# Table of surface energy and mean nearest-neighbour distance for films that contain nickel

The following values of surface energy and mean nearest-neighbour distance were obtained from PBE calculations in CP2K for 11 films that contain nickel.

| crystal | crystal structure | film | surface energy (J/m²) | mean nearest-neighbour distance (Å) |
|---|---|---|---|---|
| NiSi(100) | Pnma | 5.2 Å | 2.1 | 2.29 |
| Ni3S2(10-11) | R32 | 4.1 Å | 0.7 | 2.22 |
| NiPdSi2(110) | P2_1/m | 8.6 Å | 1.5 | 2.29 |
| Al2Ni(001) | Immm | 16.0 Å | 1.6 | 2.56 |
| YNi(010) | Pnma | 4.1 Å | 1.2 | 2.49 |
| AlNi(10-10) | R-3m | 6.3 Å | 1.4 | 2.44 |
| LaNi2As2(100) | P4/nmm | 8.5 Å | 1.0 | 2.50 |
| NiGe(010) | Pnma | 7.0 Å | 1.4 | 2.36 |
| Al2NiRu(110) | P4/mmm | 10.5 Å | 2.0 | 2.51 |
| NiRuGe2(100) | Pmn2_1 | 7.9 Å | 1.5 | 2.40 |
| NiSb(10-10) | NiAs type | 3.4 Å | 0.7 | 2.59 |

- For LaNi2As2(100) and Al2NiRu(110), the mean nearest-neighbour distance is nearly equal (2.50 Å and 2.51 Å), while the surface energy differs markedly (1.0 J/m² and 2.0 J/m²).
- There is no clear tendency linking the surface energy to the mean nearest-neighbour distance here.
- Among the crystals listed, 3 contain aluminium. Their mean surface energy is 1.7 J/m², compared with 1.3 J/m² for the rest.